# Calculated density of states near the Fermi level, formation energy and volume per atom of crystals of space group C222

PBEsol calculations in VASP 6.6.1 give the density of states near the Fermi level, formation energy and volume per atom of the 7 crystals of space group C222 listed here. The formula alone fixes the mean atomic mass, so it is not a result of the calculations.

```
crystal     DOS within 0.2 eV of the Fermi level (states/eV per atom)  formation energy (eV/atom)  mean atomic mass (u)  volume per atom (Å³)
CdNiBi8                                                          0.55                       0.049                 184.3                28.527
AuPdSn4Sb4                                                       0.48                      −0.112                 126.5                24.713
In8CdPt                                                          0.44                      −0.095                 122.6                24.568
In8CdNi                                                          0.43                      −0.003                 109.0                23.794
Ta2NbGe6                                                         0.40                      −0.359                  99.0                15.836
NbW2Si6                                                          0.24                      −0.484                  69.9                13.635
HfTa2Si6                                                         0.21                      −0.598                  78.8                14.749
```

Of all entries, CdNiBi8 has the largest volume per atom (28.527 Å³) and NbW2Si6 the smallest (13.635 Å³). There is no exception: the mean atomic mass and the volume per atom put the crystals in the same order. Averaged over the 3 crystals that contain cadmium, the volume per atom is 25.630 Å³, against 17.233 Å³ for the others.